Ran 9 crystals of three elements in Quantum ESPRESSO with PBE. The table lists the resulting density and maximum atomic spin moment.

<table>
<tr><th>crystal</th><th>density (g/cm³)</th><th>max. spin moment of an atom (μB)</th></tr>
<tr><td>K3Mn2Cl7 (I4/mmm)</td><td>2.403</td><td>4.3</td></tr>
<tr><td>TiFe2O5 (Cmcm)</td><td>4.203</td><td>3.7</td></tr>
<tr><td>MgFe2O4 (Cmcm)</td><td>4.802</td><td>3.5</td></tr>
<tr><td>CaMnSb2 (I4/mmm)</td><td>5.556</td><td>3.5</td></tr>
<tr><td>Cr2CdSe4 (spinel)</td><td>5.517</td><td>2.9</td></tr>
<tr><td>CoCuS2 (P-6m2)</td><td>4.712</td><td>1.6</td></tr>
<tr><td>Zr2CrB2 (P4/mbm)</td><td>6.474</td><td>1.0</td></tr>
<tr><td>TiCo4W (F-43m)</td><td>10.698</td><td>0.5</td></tr>
<tr><td>TaRuC2 (P4/mmm)</td><td>11.867</td><td>0.4</td></tr>
</table>

Most crystals here follow one pattern. The higher the density, the smaller the maximum atomic spin moment. A few break it. CaMnSb2 and CoCuS2 go against this. Density: 5.556 g/cm³ for CaMnSb2, 4.712 g/cm³ for CoCuS2. Maximum atomic spin moment: 3.5 μB for CaMnSb2, 1.6 μB for CoCuS2. So CaMnSb2 has the higher density but the larger maximum atomic spin moment. The maximum atomic spin moment of K3Mn2Cl7 is the largest here, 4.3 μB. That of TaRuC2 is the smallest, 0.4 μB. MgFe2O4 and CoCuS2 have nearly the same density (4.802 g/cm³ and 4.712 g/cm³). Their maximum atomic spin moments differ clearly: 3.5 μB and 1.6 μB.

With PBE, volumes are usually a little too large. Densities are a little too low as a result.